# Young's modulus, bulk modulus and volume per atom of crystals of four elements

We take 16 crystals of four elements and compare their Young's modulus, bulk modulus and volume per atom, calculated with SevenNet-l3i5+D3(BJ) using SevenNet.

| crystal | Young's modulus (GPa) | bulk modulus (GPa) | volume per atom (Å³) |
|---|---|---|---|
| Bi2Sb4Te8Se (Cm) | 42.7 | 38 | 31.575 |
| GaCuTeSe (I2_12_12_1) | 57.7 | 63 | 24.287 |
| Ca4Al6SO12 (I-43m) | 79.6 | 92 | 16.050 |
| Al4GaAs4P (I-4) | 82.5 | 77 | 22.205 |
| AlIn3P2O10 (P1) | 98.1 | 65 | 12.631 |
| Cr2CuAgO4 (C2/m) | 99.2 | 139 | 11.721 |
| ScNbPb2O6 (Amm2) | 115.5 | 105 | 14.047 |
| CeCuSiH (P-3m1) | 118.1 | 110 | 14.879 |
| HfTiPb2O6 (P4mm) | 139.8 | 125 | 13.528 |
| ZrTiZn2O6 (R3) | 169.0 | 182 | 11.122 |
| RbHf2AlO6 (P4/mmm) | 209.8 | 152 | 14.433 |
| Mg2TiGeO6 (R3) | 217.3 | 175 | 10.098 |
| HfZn2GeO6 (R3) | 222.5 | 198 | 10.671 |
| Ca2TiMnO6 (P4/mmm) | 236.6 | 168 | 11.107 |
| Ca2TaAlO6 (P4/mmm) | 257.6 | 181 | 11.652 |
| Si2GeSnO8 (Cmm2) | 347.9 | 232 | 9.318 |

The volume per atom spans from Si2GeSnO8, at 9.318 Å³, to Bi2Sb4Te8Se, at 31.575 Å³. On the whole, the crystals with a larger volume per atom are the ones with a lower bulk modulus. The trend fails for CeCuSiH and AlIn3P2O10. CeCuSiH leads in volume per atom, 14.879 Å³ to 12.631 Å³, and yet its bulk modulus of 110 GPa is higher than the 65 GPa of AlIn3P2O10. The 12 crystals that contain oxygen have a mean volume per atom of 12.198 Å³. For the others it is 23.236 Å³.